Below are the gap between filled and empty levels and maximum shift of a host atom of 10 oxygen interstitials in crystals that contain oxygen. All values were calculated with PBE using GPAW.

```
crystal    crystal structure                                                                   defect  gap between filled and empty levels (eV)  max. shift of a host atom (Å)
SnO2                P4_2/mnm  O interstitial, +3% biaxial strain in the (001) plane, cell of 25 atoms                                       0.6                          0.728
AlIn3O6                   R3                                         O interstitial, cell of 41 atoms                                       1.2                          0.853
MgZn2O3               P6_3mc                                         O interstitial, cell of 37 atoms                                       1.5                          0.794
SiGe3O8                 Cmmm                                         O interstitial, cell of 25 atoms                                       1.8                          0.685
Ge2N2O                Cmc2_1                                         O interstitial, cell of 31 atoms                                       2.0                          0.543
TeO2                P4_32_12                                         O interstitial, cell of 25 atoms                                       2.1                          0.317
GeO2                P4_12_12                                         O interstitial, cell of 25 atoms                                       2.2                          0.842
Ba2TiSnO6              Fm-3m                                         O interstitial, cell of 31 atoms                                       2.7                          0.546
Al3InO6                   R3                                         O interstitial, cell of 41 atoms                                       3.0                          0.660
SiO2                     I-4                                         O interstitial, cell of 37 atoms                                       4.5                          1.074
```

At the top end of the gap between filled and empty levels column is the O interstitial in SiO2 (4.5 eV), and at the bottom end is the O interstitial in SnO2 (0.6 eV). The gap between filled and empty levels and the maximum shift of a host atom don't seem to be connected in any clear way here.